# Ionisation energy and electron affinity in a set of films with (110) faces

I used SIESTA with LDA to calculate the ionisation energy and electron affinity of 10 films with (110) faces, and the table lists the results. The geometry of each crystal comes from a prior relaxation with r2SCAN.

| crystal | crystal structure | film | ionisation energy (eV) | electron affinity (eV) |
|---|---|---|---|---|
| Cs2TlMoF6(110) | Fm-3m | 10.1 Å | 3.025 | 2.54 |
| ScNiSb(110) | half-Heusler | 10.7 Å | 3.849 | 3.79 |
| Sr2SeS(110) | P4/mmm | 9.3 Å | 4.321 | 1.81 |
| Ge3C2(110) | Imm2 | 11.4 Å | 4.785 | 4.58 |
| TaRhO4(110) | I4_1md | 4.7 Å | 7.331 | 6.65 |
| GaN(110) | zinc blende | 9.5 Å | 5.963 | 4.32 |
| IrO2(110) | I4_1/amd | 5.5 Å | 5.811 | 5.65 |
| SnSiO4(110) | C222_1 | 10.2 Å | 8.597 | 6.15 |
| NbN(110) | I4_1md | 17.5 Å | 2.916 | 2.67 |
| Pb2TeSe(110) | P4mm | 9.5 Å | 4.896 | 4.28 |

A larger electron affinity usually goes together with a higher ionisation energy in this table. The tendency does not hold for NbN(110) and Sr2SeS(110). The electron affinity is 2.67 eV for NbN(110) and 1.81 eV for Sr2SeS(110), so it is larger for NbN(110), whereas the ionisation energy of NbN(110) (2.916 eV) is lower than that of Sr2SeS(110) (4.321 eV). The mean ionisation energy is 7.246 eV for the 3 crystals that contain oxygen and 4.251 eV for the others. Among these crystals, the ionisation energy reaches its maximum of 8.597 eV for SnSiO4(110) and its minimum of 2.916 eV for NbN(110).